### Crystals of three elements: Debye temperature and minimum optical phonon frequency

For 15 crystals of three elements, the Debye temperature and minimum optical phonon frequency were calculated at the PBE+D3(BJ) level in CP2K. The results are tabulated below.

| crystal | structure | elastic Debye temperature (K) | min. optical phonon at Γ (cm⁻¹) |
|---|---|---|---|
| B2SbAs | P-4m2 | 556 | 156 |
| GaInO3 | P6_3/mmc | 488 | 81 |
| ZnSnO3 | R32 | 419 | 91 |
| Al4SbAs3 | Pmm2 | 357 | 67 |
| RbBiO2 | R-3m | 287 | 38 |
| In4SbP3 | P-43m | 252 | 59 |
| GePb4C3 | P-43m | 236 | 56 |
| K2BaS2 | P-3m1 | 231 | 84 |
| ZnHgS2 | P6_3mc | 217 | 23 |
| Cd6SeS5 | P-4m2 | 201 | 30 |
| CsRbCl2 | P4/mmm | 178 | 33 |
| CdHgS2 | P-4m2 | 176 | 31 |
| CsPbBr3 | cubic perovskite | 136 | 10 |
| CsRbI2 | P4/mmm | 125 | 36 |
| Au2ICl | Amm2 | 116 | 56 |

As a rule, where the minimum optical phonon frequency was higher, the Debye temperature was higher too. The trend did not hold for Au2ICl compared with ZnHgS2. Although Au2ICl had the higher minimum optical phonon frequency (56 cm⁻¹ versus 23 cm⁻¹), its Debye temperature (116 K) was lower than that of ZnHgS2 (217 K). A mean Debye temperature of 398 K was found for the 3 crystals that contain oxygen, compared with 232 K for the remainder.